**Band gap, effective electron mass and formation energy calculated for crystals of space group Cmcm that contain oxygen**

Listed below are the band gap, effective electron mass and formation energy of 8 crystals of space group Cmcm that contain oxygen. The values were calculated with GPAW at the PBE level.

```
crystal,band gap (eV),electron mass (mₑ),formation energy (eV/atom)
SrHfO3,3.978,0.59,-3.322
Y2ZrO5,4.391,0.54,-3.550
NaHO,2.867,0.50,-1.314
MgSO4,5.586,0.50,-1.905
MgHfO3,3.072,0.39,-2.981
ZnSn2O5,0.856,0.21,-1.524
BaCdSeO,1.052,0.17,-1.537
CdSn2O5,0.374,0.17,-1.443
```

Crystals with a larger effective electron mass tend to show a larger band gap as well. An exception is provided by SrHfO3 and MgSO4: SrHfO3 has the larger effective electron mass (0.59 mₑ against 0.50 mₑ), yet its band gap is smaller (3.978 eV against 5.586 eV).